**Computed volume per atom and formation energy of crystals that contain gallium**

For 10 crystals that contain gallium, the volume per atom and formation energy were computed with MACE using MACE-MPA-0. The values are collected in the table below. The mean atomic mass is not a calculated result. It follows directly from the chemical formula.

```
crystal         structure  volume per atom (Å³)  mean atomic mass (u)  formation energy (eV/atom)
Ga5In3As8              Cm                  25.9                    81                      -0.294
Sc2GaInSe6             R3                  24.4                    75                      -1.013
Ga3AsP2                Cc                  21.7                    58                      -0.411
AlGa3AsP3             R3m                  21.5                    50                      -0.450
AlGaS2             I4/mcm                  21.1                    40                      -0.726
Li4GaAu2Pb            R3m                  17.0                    87                      -0.458
GaNi2As            Pmc2_1                  13.9                    66                      -0.317
ScGa2In3Cu6O12      P-31m                  13.2                    46                      -1.510
SrScGaO4             I4mm                  12.7                    38                      -2.654
Li2GaRhO4           P-3m1                  11.9                    31                      -1.546
```

At the upper end of the formation energy values stands Ga5In3As8 with -0.294 eV/atom. The lower end is held by SrScGaO4, with -2.654 eV/atom. Crystals with a higher mean atomic mass tend to have a higher formation energy as well. The tendency is not without exceptions. Thus Sc2GaInSe6 has a higher mean atomic mass than AlGa3AsP3 (75 u against 50 u), yet its formation energy is lower: -1.013 eV/atom compared with -0.450 eV/atom. Averaged over the 3 crystals that contain oxygen, the formation energy is -1.903 eV/atom, whereas the others average -0.524 eV/atom.

Calculations of this kind do not show whether all of these crystals can be made. Some of them exist only on paper.